For 6 crystals of space group P4mm that contain bismuth, the table gives the lattice parameter a, bulk modulus and elastic constant C13 as calculated with PET-OMat-S in UPET.

| crystal | a (Å) | bulk modulus (GPa) | C13 (GPa) |
|---|---|---|---|
| Ru4BiP | 3.887 | 147 | 131.27 |
| Ba2Pd4Bi3P | 4.427 | 49 | 39.87 |
| LaYAu2Bi4 | 4.746 | 56 | 47.37 |
| K2Mg2BiSb | 4.905 | 20 | 11.48 |
| Rb2Mg2BiSb | 4.980 | 18 | 10.61 |
| Cs2Mg2BiSb | 5.035 | 15 | 9.14 |

In the table, Ru4BiP has the highest bulk modulus, at 147 GPa, and Cs2Mg2BiSb has the lowest bulk modulus, at 15 GPa. Sorted by the elastic constant C13, the crystals stand in the same order as sorted by the bulk modulus, without exception. Series with one element going down a group: K2Mg2BiSb 20 GPa, Rb2Mg2BiSb 18 GPa, Cs2Mg2BiSb 15 GPa. The bulk modulus falls throughout. Mean bulk modulus: 18 GPa for the 3 crystals that contain antimony, 84 GPa for the rest.